Calculations with CHGNet 0.3.0 in the chgnet package gave the density and mean nearest-neighbour distance shown below for 9 crystals with the Heusler structure. Unlike the other columns, the mean atomic mass is fixed by the formula alone.

```
crystal  mean atomic mass (u)  density (g/cm³)  mean nearest-neighbour distance (Å)
MnAlNi2                 49.83             6.86                               2.5022
MnAlRu2                 71.02             8.83                               2.5892
MnGaPt2                128.71            14.16                               2.6967
LiGa2Rh                 62.32             7.27                               2.6439
MgInAg2                 88.72             7.60                               2.9308
MnRh2Ge                 83.35             9.80                               2.6378
MnNi2Ge                 61.24             8.38                               2.5076
MnInNi2                 71.79             8.60                               2.6214
LiIn2Rh                 84.87             8.07                               2.8306
```

Most crystals with a larger mean nearest-neighbour distance also show a higher mean atomic mass. LiGa2Rh departs from the tendency relative to MnInNi2: a larger mean nearest-neighbour distance (2.6439 Å against 2.6214 Å) with a lower mean atomic mass (62.32 u against 71.79 u). Of all entries, MgInAg2 has the largest mean nearest-neighbour distance (2.9308 Å). The smallest belongs to MnAlNi2 (2.5022 Å).